We collect here the gap between filled and empty levels and defect formation energy of 7 point defects in crystals that contain bromine. PBE calculations in Quantum ESPRESSO provide every value.

| crystal | crystal structure | defect | gap between filled and empty levels (eV) | defect formation energy (eV) |
|---|---|---|---|---|
| AgBr | rock salt | Ag vacancy, cell of 31 atoms | 0.00 | 0.280 |
| Li3BrCl2 | P3m1 | Cl-on-Br antisite (site 1 of 2), cell of 36 atoms | 5.03 | −0.488 |
| LiBr | I4/mmm | Br vacancy, +2% biaxial strain in the (001) plane, cell of 31 atoms | 0.53 | 4.137 |
| KNaBr2F8 | I422 | Br interstitial, cell of 25 atoms | 0.58 | 1.396 |
| Bi4BrCl3O4 | Amm2 | Br interstitial, cell of 25 atoms | 0.00 | 1.969 |
| Na3BrCl2 | P-6m2 | Cu interstitial, cell of 25 atoms | 0.00 | 3.491 |
| Li6BrClO2 | P4/mmm | O vacancy, cell of 29 atoms | 1.58 | 6.491 |

Of the crystals in the table, 3 contain lithium. Their mean gap between filled and empty levels is 2.38 eV, against 0.14 eV for the remainder. Knowing the gap between filled and empty levels of a crystal here tells little about its defect formation energy.